### Calculated minimum direct gap, effective electron mass and density for crystals that contain potassium

This table holds calculated minimum direct gap, effective electron mass and density for 10 crystals that contain potassium. The calculations used r2SCAN+D4 and were run in VASP.

```
crystal           structure  minimum direct gap (eV)  electron mass (mₑ)  density (g/cm³)
K3NaTe2O6               P-3                    4.227                 1.2             3.79
KN3                    R-3m                    4.974                 1.0             1.69
KCaF3      cubic perovskite                    7.254                 0.6             2.62
KCdF3      cubic perovskite                    5.626                 0.5             4.09
CsKS           half-Heusler                    2.876                 0.4             2.83
K4SeS                  R-3m                    2.653                 0.4             2.09
K2Se           antifluorite                    2.700                 0.3             2.32
K2IBr                P4/mmm                    4.171                 0.3             3.38
CsKTe          half-Heusler                    2.580                 0.3             3.12
KMgSb                P4/nmm                    1.735                 0.3             3.25
```

The density is highest for KCdF3 (4.09 g/cm³) and lowest for KN3 (1.69 g/cm³). Across the table, the minimum direct gap and the density vary without a clear pattern between them.